## Computed volume per atom, formation energy and density of selected crystals that contain antimony

For 13 crystals that contain antimony, the volume per atom, formation energy and density were calculated in UPET 0.3.1 with PET-MAD-S 1.6. The results are tabulated here.

| crystal | structure | volume per atom (Å³) | formation energy (eV/atom) | density (g/cm³) |
|---|---|---|---|---|
| BiSbTe4 | P-6m2 | 32.765 | 0.051 | 7.1 |
| In2BSb2P | C2/m | 23.538 | 0.197 | 6.1 |
| GeSb2Te3Se | Imm2 | 31.499 | -0.027 | 5.9 |
| GeSb2Te2Se2 | I-4m2 | 29.582 | -0.035 | 5.8 |
| Ga5Sb4N | I-4 | 24.191 | -0.154 | 5.8 |
| In3SbPN | P3m1 | 24.615 | 0.016 | 5.7 |
| Sb2TeS2 | I4/mmm | 25.621 | -0.032 | 5.6 |
| GaSb | wurtzite | 28.915 | -0.225 | 5.5 |
| Ga3In3Sb2As4 | Cm | 27.613 | -0.310 | 5.5 |
| AlGaIn2Sb4 | Cm | 31.978 | -0.230 | 5.3 |
| Al2Ga4SbP2N3 | Pm | 16.250 | -0.387 | 4.8 |
| Al2SbAs2P | Cm | 24.337 | -0.217 | 4.1 |
| AlSbP2 | R3m | 26.669 | -0.154 | 3.3 |

In most cases, the formation energy is higher where the density is higher. Compare Ga3In3Sb2As4 and AlSbP2: density 5.5 g/cm³ against 3.3 g/cm³, formation energy -0.310 eV/atom against -0.154 eV/atom. Despite the higher density, Ga3In3Sb2As4 has the lower formation energy. The 4 crystals that contain aluminium have a mean density of 4.4 g/cm³, the others one of 5.9 g/cm³.